Computed gap between filled and empty levels and maximum atomic spin moment, point defects in crystals that contain oxygen

This table holds the gap between filled and empty levels and maximum atomic spin moment of 10 point defects in crystals that contain oxygen, calculated with HSE06 in the unnamed plane-wave code.

```
crystal   crystal structure                              defect  gap between filled and empty levels (eV)  max. spin moment of an atom (μB)
CaSnO3                  R-3          Bi-doped, cell of 40 atoms                                      1.12                             0.166
Y2O3                   Ia-3          Pb-doped, cell of 40 atoms                                      0.99                             0.222
PdN2O6                    –  N vacancy, sheet, cell of 35 atoms                                      3.06                             0.330
LiO                P6_3/mmc          Be-doped, cell of 32 atoms                                      2.47                             0.420
CaAl2O4              P2_1/m          Ag-doped, cell of 28 atoms                                      2.11                             0.491
HfSiO4             I4_1/amd          Rh-doped, cell of 48 atoms                                      1.89                             0.616
BaTiO3                  R3m          Si-doped, cell of 35 atoms                                      1.84                             0.722
ZrO2                 P2_1/c          Na-doped, cell of 24 atoms                                      2.10                             0.846
CdSiSnO5               C2/c        Cd vacancy, cell of 47 atoms                                      1.65                             0.873
Al2O3                  R-3c          Nb-doped, cell of 70 atoms                                      2.21                             1.119
```

The N vacancy in PdN2O6 has the largest gap between filled and empty levels in the table, 3.06 eV, and Pb-doped Y2O3 has the smallest gap between filled and empty levels, 0.99 eV. In this set, knowing the gap between filled and empty levels of a crystal tells me little about its maximum atomic spin moment.